The table below gives the mean nearest-neighbour distance, density, band gap and formation energy of 8 crystals that contain tin, all calculated with rev-vdW-DF2 in VASP.

```
crystal            mean nearest-neighbour distance (Å)  density (g/cm³)  band gap (eV)  formation energy (eV/atom)
Ge3SnSe4 (P-1)                                    2.62              5.5          0.656                       -0.30
GeSnSe2 (Cm)                                      2.65              5.7          0.573                       -0.36
SnPbO2 (Pmma)                                     2.26              7.7          0.560                       -1.36
Na2HfSnO4 (Cm)                                    2.12              5.4          0.554                       -2.10
ZrSnSe4 (P-3m1)                                   2.72              5.6          0.247                       -0.85
Sn4Te3Se5 (Pm)                                    2.78              5.7          0.000                       -0.20
SnS (rock salt)                                   2.91              5.1          0.000                       -0.56
Sn4Te4SeS3 (P3m1)                                 2.79              5.9          0.000                       -0.22
```

On the whole, crystals with a larger mean nearest-neighbour distance have a smaller band gap, though not without exceptions. The trend breaks down for Ge3SnSe4 and Na2HfSnO4. Although Ge3SnSe4 has the larger mean nearest-neighbour distance of the two (2.62 Å and 2.12 Å), its band gap is larger than that of Na2HfSnO4 (0.656 eV and 0.554 eV).